Below are lattice parameter a and Fermi velocity of 7 crystals of the CsCl type that contain silver, calculated with PBE using CP2K 2026.2.

```
crystal  a (Å)  mean Fermi velocity (×10⁵ m/s)
LaAg     3.846                             4.3
AgPb     3.680                            11.2
AgMo     3.227                             3.9
AgPt     3.217                             3.6
ZnAg     3.196                            14.6
LiAg     3.179                            10.4
AgRe     3.165                             4.8
```

The highest Fermi velocity belongs to ZnAg (14.6 ×10⁵ m/s) and the lowest to AgPt (3.6 ×10⁵ m/s). In this set, the Fermi velocity shows no clear trend with the lattice parameter a. Similar lattice parameter a does not mean similar Fermi velocity: LiAg and AgRe have 3.179 Å and 3.165 Å, but 10.4 ×10⁵ m/s and 4.8 ×10⁵ m/s.